The table below lists the gap between filled and empty levels and defect formation energy of 13 point defects in crystals that contain tungsten, all calculated with PBE+D3(BJ) in VASP.

| crystal | crystal structure | defect | gap between filled and empty levels (eV) | defect formation energy (eV) |
|---|---|---|---|---|
| WMoSe2S2 | P3m1 | W-on-Mo antisite, cell of 24 atoms | 0.74 | 0.262 |
| WMoTeS3 | P3m1 | W vacancy, cell of 23 atoms | 0.00 | 3.305 |
| W2Se3S | C2/m | S vacancy, cell of 23 atoms | 0.56 | 3.684 |
| WMo3Se4S4 | Cm | S vacancy (site 3 of 4), cell of 23 atoms | 0.27 | 3.413 |
| WSeS | C2/m | Se interstitial, cell of 25 atoms | 0.62 | 3.001 |
| W3MoSe7S | P3m1 | Se vacancy (site 7 of 7), cell of 35 atoms | 0.61 | 3.056 |
| WSe2 | P6_3/mmc | Se-on-W antisite, +1% biaxial strain in the (0001) plane, cell of 24 atoms | 0.00 | 2.948 |
| WMoS4 | P-6m2 | O interstitial, cell of 25 atoms | 0.68 | 1.716 |
| WMoTe4 | P-6m2 | Te interstitial, cell of 25 atoms | 0.00 | 4.764 |
| WMoSeS3 | P3m1 | W vacancy, cell of 23 atoms | 0.00 | 6.374 |
| W4Se3S5 | P3m1 | Se vacancy (site 2 of 3), cell of 35 atoms | 0.04 | 2.795 |
| W3MoS8 | Pmm2 | Mo-on-W antisite (site 1 of 3), cell of 24 atoms | 0.82 | -0.174 |
| WMoSe3S | P3m1 | Mo vacancy, −2% biaxial strain in the (0001) plane, cell of 23 atoms | 0.00 | 4.982 |

There is a general tendency in the table for the defect formation energy to be lower when the gap between filled and empty levels is larger. The S vacancy in W2Se3S and the Se-on-W antisite in WSe2 go against this trend. The S vacancy in W2Se3S has the larger gap between filled and empty levels of the two (0.56 eV against 0.00 eV), yet its defect formation energy, 3.684 eV, is higher than that of the Se-on-W antisite in WSe2, 2.948 eV. One more exception involves the Se vacancy in W3MoSe7S and the Se vacancy in W4Se3S5. If we compare the two, the gap between filled and empty levels of the Se vacancy in W3MoSe7S is larger, 0.61 eV against 0.04 eV. Its defect formation energy, however, is higher: 3.056 eV for the Se vacancy in W3MoSe7S and 2.795 eV for the Se vacancy in W4Se3S5.

All defects are taken to be neutral. Their energies are given for atoms exchanged with the pure elements.